### Table of band gap and minimum optical phonon frequency for crystals of three elements

Calculations with PBEsol in VASP gave the band gap and minimum optical phonon frequency of 14 crystals of three elements shown in the table. Mean atomic masses are obtained from the formulas and are independent of the calculations.

| crystal | structure | band gap (eV) | min. optical phonon at Γ (cm⁻¹) | mean atomic mass (u) |
|---|---|---|---|---|
| YScO3 | R32 | 4.36 | 165.2 | 36.4 |
| Ca2BrCl3 | P-6m2 | 4.03 | 29.9 | 44.4 |
| CsCaH3 | cubic perovskite | 2.87 | 113.9 | 35.2 |
| Na2TiCl6 | Fm-3m | 1.92 | −78.3 | 34.1 |
| ZnCd2S3 | Imm2 | 1.23 | 54.2 | 64.4 |
| LiBiTe2 | R-3m | 1.03 | 64.0 | 117.8 |
| Si4SnC5 | Imm2 | 0.80 | 150.6 | 29.1 |
| HgRu2Si | P4/mmm | 0.00 | 92.5 | 107.7 |
| Si2GeC | P-4m2 | 0.00 | 138.7 | 35.2 |
| TiNi2Pt | Heusler | 0.00 | 146.8 | 90.1 |
| Ti2NbRu3 | P4/mmm | 0.00 | 106.1 | 82.0 |
| Ga3In2As5 | C2 | 0.00 | 67.2 | 81.3 |
| NaAgO | P4/nmm | 0.00 | −168.1 | 49.0 |
| SrPt2O6 | P-31m | 0.00 | 120.2 | 63.8 |

No clear dependence of minimum optical phonon frequency on mean atomic mass is apparent in these data. Of all entries, YScO3 has the highest minimum optical phonon frequency, at 165.2 cm⁻¹, and NaAgO the lowest, at −168.1 cm⁻¹. Negative values in the phonon frequency table denote imaginary frequencies. A structure with an imaginary frequency is not stable in the given form.